The following table holds calculated values of the bulk modulus, minimum direct gap, shear modulus and elastic constant C11 for 13 crystals of two elements. The calculations were done with PW91 in SIESTA.

```
crystal    structure  bulk modulus (GPa)  minimum direct gap (eV)  shear modulus (GPa)  C11 (GPa)
SrI2        fluorite                24.2                    3.432                  7.6         51
SrBr2       fluorite                29.6                    4.760                  9.9         59
KF         rock salt                29.8                    6.053                 17.9         63
RbF        rock salt                30.9                    5.647                 17.4         62
MgTe     zinc blende                35.3                    2.411                 13.0         46
Li3P           Fm-3m                44.3                    3.048                 36.6         67
MgTe       rock salt                45.1                    2.032                 30.7         91
PbSe       rock salt                46.9                    0.566                 26.9        118
CdSe     zinc blende                47.9                    0.582                 14.6         59
SiSn            P3m1                56.2                    0.287                 37.3        112
GaP         wurtzite                74.7                    1.278                 49.8        143
ZnO      zinc blende               121.1                    0.838                 30.0        136
RuSi           P2_13               204.8                    0.313                103.2        296
```

The bulk modulus and the minimum direct gap broadly run in opposite directions: the crystals with a higher bulk modulus mostly have a smaller minimum direct gap. An exception is seen with GaP and PbSe: GaP has the higher bulk modulus (74.7 GPa against 46.9 GPa), yet its minimum direct gap (1.278 eV) is larger than that of PbSe (0.566 eV). Likewise, KF does not follow the tendency when set beside SrI2. At 29.8 GPa, its bulk modulus is higher than the 24.2 GPa of SrI2, while its minimum direct gap (6.053 eV) is larger than that of SrI2 (3.432 eV). Of all crystals listed, KF has the largest minimum direct gap, at 6.053 eV, and SiSn the smallest, at 0.287 eV.